Computed values for crystals of space group R-3m: lattice parameter a, Fermi velocity and density of states near the Fermi level

The table below lists the calculated lattice parameter a, Fermi velocity and density of states near the Fermi level of 6 crystals of space group R-3m, obtained with MS0 in VASP.

| crystal | a (Å) | mean Fermi velocity (×10⁵ m/s) | DOS within 0.2 eV of the Fermi level (states/eV per atom) |
|---|---|---|---|
| LuZrN2 | 3.2758 | 8.463 | 0.2 |
| YZrN2 | 3.3236 | 8.434 | 0.2 |
| LaZrN2 | 3.3796 | 7.550 | 0.3 |
| Y2C | 3.6307 | 1.990 | 0.7 |
| Lu2C | 3.4977 | 2.034 | 0.6 |
| GaIr | 2.8187 | 6.821 | 0.6 |

The mean density of states near the Fermi level is 0.2 states/eV per atom among the 3 crystals that contain zirconium and 0.6 states/eV per atom among the rest. In this set the Fermi velocity and the density of states near the Fermi level pull in opposite directions: where the Fermi velocity is higher, the density of states near the Fermi level is mostly lower.